The table below lists the minimum optical phonon frequency and minimum direct gap of 7 crystals that contain hydrogen, which we calculate with r2SCAN+D3(BJ) in the unnamed code. The mean atomic mass is not a calculated result. It follows from the formula.

```
crystal,min. optical phonon at Γ (cm⁻¹),minimum direct gap (eV),mean atomic mass (u)
H2C5S2BrN2 (P2_1/c),30,1.415,19.5
H2C3S2 (P2_1/c),39,1.410,14.6
H2C11OF4 (P-1),35,2.147,12.6
H2C4SN (P2_1/c),36,3.097,12.0
H3C4S (P2_1/c),36,2.800,10.4
H4C8N (P-1),50,1.605,8.8
H4C5 (P2_1/c),62,3.335,7.1
```

The table shows a tendency for mean atomic mass to fall where minimum optical phonon frequency rises. One departure is seen for H2C3S2, whose minimum optical phonon frequency of 39 cm⁻¹ is higher than the 36 cm⁻¹ of H2C4SN, while its mean atomic mass of 14.6 u is higher than the 12.0 u of H2C4SN. A mean minimum optical phonon frequency of 35 cm⁻¹ holds for the 4 crystals that contain sulfur, against 49 cm⁻¹ for the remaining ones.